We calculated volume per atom and net spin moment per atom for 8 crystals that contain fluorine with PBE+U in VASP 6.6.1, and the results are collected in the table below. The average atomic mass needs no calculation of this kind, since the formula fixes it.

| crystal | structure | mean atomic mass (u) | volume per atom (Å³) | net moment per atom (μB) |
|---|---|---|---|---|
| RbCd3CoF9 | Cc | 47 | 19.0 | 0.2 |
| Cs3KV2F12 | P-4m2 | 43 | 20.6 | 0.1 |
| RbInFeF6 | Imma | 41 | 18.3 | 0.0 |
| Li2FeAg3F8 | R-3m | 39 | 13.8 | 0.4 |
| Sr2Mg2MnF10 | C2/m | 31 | 13.3 | 0.0 |
| LiZr2FeF11 | C2/m | 30 | 14.2 | 0.3 |
| KVCoF6 | C2/c | 29 | 16.2 | 0.0 |
| Na2MnOF4 | Cmc2_1 | 24 | 14.2 | 0.4 |

There is no obvious pattern connecting net spin moment per atom with volume per atom in the table.